Results for films that contain titanium: density of states near the Fermi level and work function

Using SIESTA at the LDA level, I obtained the density of states near the Fermi level and work function of 8 films that contain titanium, as listed below. I did not relax the structures again, as this had been done beforehand with PBE.

| crystal | crystal structure | film | DOS within 0.2 eV of the Fermi level (states/eV per atom) | work function (eV) |
|---|---|---|---|---|
| Ti2N(100) | rutile | 9.9 Å | 1.1 | 2.7 |
| Ti2O3(0001) | R-3c | 9.3 Å | 1.0 | 2.8 |
| Ti2CrN3(110) | I4/mmm | 4.2 Å | 0.4 | 3.3 |
| Ti4CN3(110) | P4/mmm | 6.4 Å | 0.3 | 3.4 |
| Ti2SiGe(010) | C2/m | 3.7 Å | 1.7 | 3.8 |
| TiSe(001) | Pnma | 6.3 Å | 1.0 | 4.2 |
| TiNiSi(100) | Pnma | 9.2 Å | 0.7 | 4.7 |
| TiRuO4(100) | P-42_1m | 7.0 Å | 0.8 | 6.5 |

In this table TiRuO4(100) has the largest work function, 6.5 eV, and Ti2N(100) the smallest, 2.7 eV. Knowing the work function of a crystal in this table tells me little about its density of states near the Fermi level. Averaged over the 3 crystals that contain nitrogen, the work function is 3.1 eV. The remaining crystals average 4.4 eV.